Below are the formation energy and volume per atom of 13 crystals that contain carbon. None of these numbers are measured. They come from PBEsol calculations done in VASP.

```
crystal             formation energy (eV/atom)  volume per atom (Å³)
Ba2Ag2CS (P-6m2)                         -0.09                23.140
HfTiBC (Pmc2_1)                          -0.70                10.888
SrSiCO (P3m1)                             0.04                17.159
Nb6Si2CO3 (C2)                           -0.94                12.728
TaNbC (R3m)                              -0.50                13.800
MgInHC (P4/mmm)                           0.52                12.550
Ta4AlC3 (P6_3/mmc)                       -0.65                12.627
SrMnCO2 (P4/mmm)                         -1.05                11.351
Ti3Al2Mo3C4 (P3m1)                       -0.53                12.145
Y3CCl5 (P-62m)                           -1.21                22.485
ScCrC2 (P6_3/mmc)                        -0.44                10.042
Zr4Sn2CN (P-3m1)                         -1.10                17.232
Zr2TaC2N (P3m1)                          -1.13                11.875
```

At the top end of the volume per atom column sits Ba2Ag2CS with 23.140 Å³. At the bottom end sits ScCrC2 with 10.042 Å³. Comparing the formation energy with the volume per atom across the table, no obvious trend shows up.